Table of calculated work function and density of states near the Fermi level for films that contain silicon

The work function and density of states near the Fermi level reported here for 14 films that contain silicon are calculated values. They were obtained with SIESTA 5.4.2, using PBE. All calculations were performed on structures previously relaxed with PBEsol.

| crystal | crystal structure | film | work function (eV) | DOS within 0.2 eV of the Fermi level (states/eV per atom) |
|---|---|---|---|---|
| ZrTi2Si3(010) | – | 12 Å, Zr at the surface | 2.8 | 0.651 |
| ZrTiSi4(110) | F222 | 4.3 Å | 3.3 | 0.410 |
| HfTiSi(001) | Cmcm | 4.3 Å | 3.4 | 0.772 |
| ScSi(001) | Cmcm | 10.9 Å | 3.4 | 0.534 |
| NdRh2Si2(100) | I4/mmm | 4.0 Å | 3.8 | 0.739 |
| Ta2WSi6(001) | C222 | 6.5 Å | 3.9 | 0.767 |
| HfSi2(001) | Cmcm | 9.1 Å | 4.1 | 0.292 |
| Ni8Si2GeSn(010) | – | 10 Å, Sn at the surface | 4.1 | 0.628 |
| TiTaCo2Si2(100) | Pmn2_1 | 3.6 Å | 4.2 | 0.950 |
| MnCo2Si(110) | Heusler | 3.9 Å | 4.4 | 0.880 |
| Si4C(010) | C2/m | 7.0 Å | 4.5 | 0.157 |
| Ru2Si(001) | Pnma | 7.4 Å | 4.5 | 0.954 |
| Co2NiSi6(11-20) | P-3m1 | 3.8 Å | 4.5 | 0.480 |
| PdPtSi2(100) | Pmn2_1 | 3.6 Å | 4.9 | 0.634 |

Within this set, the densities of states near the Fermi level and work functions show no evident correlation. The density of states near the Fermi level is highest for Ru2Si(001) (0.954 states/eV per atom) and lowest for Si4C(010) (0.157 states/eV per atom).